The table below gives the maximum atomic spin moment and gap between filled and empty levels for 6 point defects in crystals that contain oxygen. All numbers come from PBE+U calculations run in SIESTA. The crystal structures had been relaxed with PBEsol before these calculations.

```json
[
  {"crystal": "Li4CrMoO8", "crystal structure": "Amm2", "defect": "Li vacancy (site 2 of 3), cell of 27 atoms", "max. spin moment of an atom (μB)": 0.2, "gap between filled and empty levels (eV)": 0.000},
  {"crystal": "Ba2SrTi3O9", "crystal structure": "Amm2", "defect": "O vacancy (site 1 of 6), cell of 29 atoms", "max. spin moment of an atom (μB)": 0.3, "gap between filled and empty levels (eV)": 0.000},
  {"crystal": "BaSrTi2O6", "crystal structure": "P4mm", "defect": "O vacancy (site 4 of 4), cell of 29 atoms", "max. spin moment of an atom (μB)": 0.4, "gap between filled and empty levels (eV)": 0.000},
  {"crystal": "HfTi3O8", "crystal structure": "Cm", "defect": "N-doped, cell of 36 atoms", "max. spin moment of an atom (μB)": 0.7, "gap between filled and empty levels (eV)": 0.545},
  {"crystal": "Ta3VO10", "crystal structure": "P-4", "defect": "Ta vacancy (4-fold site), cell of 27 atoms", "max. spin moment of an atom (μB)": 1.2, "gap between filled and empty levels (eV)": 0.186},
  {"crystal": "CrClO", "crystal structure": "–", "defect": "Sn-doped, sheet, cell of 24 atoms", "max. spin moment of an atom (μB)": 3.0, "gap between filled and empty levels (eV)": 0.494}
]
```

The maximum atomic spin moment and the gap between filled and empty levels seem to rise together. There may be exceptions to this. One exception can be seen when the Ta vacancy in Ta3VO10 is compared with N-doped HfTi3O8. The Ta vacancy in Ta3VO10 has the larger maximum atomic spin moment, 1.2 μB against 0.7 μB. But its gap between filled and empty levels is smaller, 0.186 eV against 0.545 eV.